The table covers 10 films that contain gallium. Its columns give the ionisation energy, band gap and electron affinity. Every value comes from a calculation with PBE0@PBE in GPAW. Before these calculations, the structures had been relaxed with PBE.

| crystal | crystal structure | film | ionisation energy (eV) | band gap (eV) | electron affinity (eV) |
|---|---|---|---|---|---|
| AlGaO3(100) | C2/m | 17.7 Å | 8.587 | 5.509 | 3.078 |
| GaN(110) | zinc blende | 6.4 Å | 7.019 | 3.339 | 3.680 |
| GaAlN2(11-20) | P3m1 | 7.9 Å | 6.945 | 3.993 | 2.952 |
| Al4GaAs2P3(100) | Imm2 | 5.9 Å | 6.288 | 1.693 | 4.595 |
| Al2GaAsP2(11-20) | P3m1 | 5.9 Å | 6.276 | 1.787 | 4.489 |
| GaP(10-10) | wurtzite | 10.1 Å | 6.043 | 2.857 | 3.185 |
| Ga3AlAs4(11-20) | P3m1 | 8.1 Å | 5.977 | 2.680 | 3.297 |
| AlGa2P2N(100) | Imm2 | 5.5 Å | 5.941 | 1.786 | 4.155 |
| Al2Ga2InAs5(010) | Cm | 6.2 Å | 5.897 | 1.692 | 4.205 |
| NaGaSe2(101) | I4/mcm | 4.9 Å | 5.406 | 3.438 | 1.968 |

The band gap ranges from 1.692 eV for Al2Ga2InAs5(010) to 5.509 eV for AlGaO3(100). Where the band gap is larger, the electron affinity is mostly smaller. AlGaO3(100) is an exception. Its band gap is larger than that of NaGaSe2(101), 5.509 eV against 3.438 eV. Yet its electron affinity is larger, 3.078 eV against 1.968 eV. The crystals that contain arsenic number 4. They have a mean band gap of 1.963 eV. For the rest it is 3.487 eV.